Crystals that contain fluorine compared by band gap on the k-point mesh and maximum atomic spin moment

Collected here are 10 crystals that contain fluorine together with their band gap on the k-point mesh and maximum atomic spin moment, as calculated in VASP with r2SCAN. The crystal structures had been relaxed beforehand with a different method, PBE+U. Zero stands for any gap under 0.1 eV. The mean atomic mass in the table is not a result of the calculations but follows directly from the formula.

| crystal | mean atomic mass (u) | gap on the k-point mesh (eV) | max. spin moment of an atom (μB) |
|---|---|---|---|
| Cs4CdNi3F12 (R-3m) | 52.4 | 2.9 | 1.8 |
| Na3CdNi2F9 (P4/mmm) | 31.3 | 2.2 | 1.8 |
| Li2VF5 (C2/c) | 20.0 | 1.0 | 1.9 |
| Na2CrF6 (P-3) | 23.6 | 0.6 | 2.0 |
| RbGaCoF6 (Imma) | 36.5 | 1.8 | 2.8 |
| KCrTl2F6 (Fm-3m) | 61.4 | 3.2 | 2.9 |
| TiMn2Ag6F18 (P-3m1) | 42.5 | 1.0 | 3.0 |
| CsRb2FeF5 (P4/mbm) | 50.5 | 2.2 | 3.7 |
| KMnCdF6 (Imma) | 35.6 | 1.8 | 3.8 |
| LiHf2MnF11 (Cm) | 41.9 | 4.2 | 4.6 |

Among these crystals, Na2CrF6 has the smallest band gap on the k-point mesh, 0.6 eV, and LiHf2MnF11 the largest, 4.2 eV. Crystals with a higher mean atomic mass tend to have a larger band gap on the k-point mesh as well. One exception is TiMn2Ag6F18, which has a higher mean atomic mass than Na3CdNi2F9 (42.5 u against 31.3 u) but a smaller band gap on the k-point mesh (1.0 eV against 2.2 eV). For TiMn2Ag6F18 and LiHf2MnF11, the mean atomic masses nearly agree at 42.5 u and 41.9 u, while the band gaps on the k-point mesh, 1.0 eV and 4.2 eV, are clearly apart.